The table lists the lattice parameter a and longitudinal speed of sound of 10 crystals with the antifluorite structure, calculated with HSE06 in the unnamed code.

```
crystal  a (Å)  longitudinal speed of sound (km/s)
Rb2O     6.774                               3.119
Cd2Si    6.442                               3.812
Zn2Sn    6.412                               3.209
In2Pd    6.402                               3.777
K2O      6.396                               4.573
In2Rh    6.318                               4.111
Zn2Ge    6.023                               4.074
Zn2Si    5.908                               4.869
Al2Co    5.590                               6.789
Be2C     4.306                              14.752
```

Crystals with a higher longitudinal speed of sound mostly have a smaller lattice parameter a. The trend is broken by K2O and Zn2Ge. With 4.573 km/s, K2O has a higher longitudinal speed of sound than Zn2Ge with 4.074 km/s, but the lattice parameter a of K2O (6.396 Å) is larger than that of Zn2Ge (6.023 Å). Of all crystals in the table, Be2C has the highest longitudinal speed of sound, at 14.752 km/s. Rb2O has the lowest, at 3.119 km/s.